## Values of work function and density of states near the Fermi level calculated for films that contain indium

Below are the work function and density of states near the Fermi level of 12 films that contain indium, obtained from LDA calculations in GPAW. The crystal structures had been relaxed beforehand with PBEsol.

| crystal | crystal structure | film | work function (eV) | DOS within 0.2 eV of the Fermi level (states/eV per atom) |
|---|---|---|---|---|
| Ba4Mg7In(10-10) | – | 11 Å, In at the surface | 2.7 | 0.93 |
| Li5In4(0001) | P-3m1 | 8.8 Å | 3.1 | 0.28 |
| In2HgTe3(110) | – | 13 Å, Hg at the surface | 4.8 | 0.31 |
| Ga2InAu2(0001) | – | 13 Å, Ga at the surface | 4.4 | 0.35 |
| InSb(100) | I-4m2 | 8.7 Å | 4.6 | 0.39 |
| InAu3Sn2(110) | – | 15 Å, In at the surface | 4.6 | 0.39 |
| Ta2In3(110) | – | 13 Å, Ta at the surface | 5.0 | 1.68 |
| Sc2In(10-10) | P6_3/mmc | 12.9 Å | 3.9 | 1.08 |
| InAu2Sb(100) | Pmmn | 8.8 Å | 4.6 | 0.33 |
| InN(110) | rock salt | 11.5 Å | 4.8 | 0.18 |
| In2PbTe3(110) | – | 13 Å, Pb at the surface | 4.3 | 0.34 |
| Ga4In2Au3(111) | – | 10 Å, In at the surface | 4.3 | 0.44 |

The density of states near the Fermi level ranges from 0.18 states/eV per atom for InN(110) to 1.68 states/eV per atom for Ta2In3(110). Between the density of states near the Fermi level and the work function of these crystals there is no clear connection.